# Calculated defect formation energy and outward shift of the neighbours of chromium vacancies

Listed here are 6 chromium vacancies with their defect formation energy and outward shift of the neighbours. The values were calculated with PET-OMat-S, using UPET 0.3.1.

\begin{tabular}{lrrrr}
\hline
crystal & crystal structure & defect & defect formation energy (eV) & mean outward shift of neighbours (Å) \\
\hline
CrCuS2 & R3m & Cr vacancy, cell of 27 atoms & 2.2 & 0.02 \\
CrB2 & P6/mmm & Cr vacancy, cell of 23 atoms & -0.1 & -0.04 \\
NbCrN & P4/nmm & Cr vacancy, cell of 23 atoms & 2.3 & 0.03 \\
TiCrC2 & R-3m & Cr vacancy, cell of 27 atoms & 4.4 & 0.03 \\
CrMoN2 & Pmm2 & Cr vacancy, cell of 31 atoms & 0.7 & 0.06 \\
TaCr2 & P6\_3/mmc & Cr vacancy (site 1 of 2), cell of 35 atoms & 2.6 & -0.07 \\
\hline
\end{tabular}

Within this set, knowing the defect formation energy of a crystal says little about its outward shift of the neighbours. The defect formation energy ranges from −0.1 eV for the Cr vacancy in CrB2 to 4.4 eV for the Cr vacancy in TiCrC2.

All defects are taken as neutral, with energies referred to exchange of atoms with the pure elements.